**The distance to the site's neighbours and substitution energy of point defects in crystals that contain oxygen**

Calculations with AM05, run in SIESTA 5.4.2, supply the distance to the site's neighbours and substitution energy of the 10 point defects in crystals that contain oxygen in the table.

```
crystal,crystal structure,defect,mean distance to neighbours (Å),substitution energy (eV)
LiAg3O2,Ibam,"Zn-doped, cell of 24 atoms",2.01,1.6
Sr2CuO4,I4/mmm,"N-doped, cell of 35 atoms",1.83,4.2
Cu2O,Pn-3m,"F-doped, cell of 24 atoms",1.99,1.3
BaNbO3,P6_3/mmc,"La-doped, cell of 30 atoms",2.91,0.4
WO3,P4/ncc,"Ta-doped, cell of 32 atoms",1.98,-0.6
MgZn2CdO4,Pmm2,"In-doped, −3% biaxial strain in the (100) plane, cell of 32 atoms",2.09,-0.4
ZnO,zinc blende,"Pt-doped, cell of 32 atoms",2.16,5.6
ZnBeO2,I-42d,"Al-doped, cell of 32 atoms",1.84,-0.8
RhBO3,R-3c,"Pb-doped, cell of 40 atoms",2.30,1.1
WMoO4,–,"Nb-doped, sheet, cell of 36 atoms",2.07,-1.3
```

Knowing the substitution energy of a crystal here tells little about its distance to the site's neighbours. Pt-doped ZnO has the highest substitution energy in the table, 5.6 eV, and Nb-doped WMoO4 the lowest, −1.3 eV.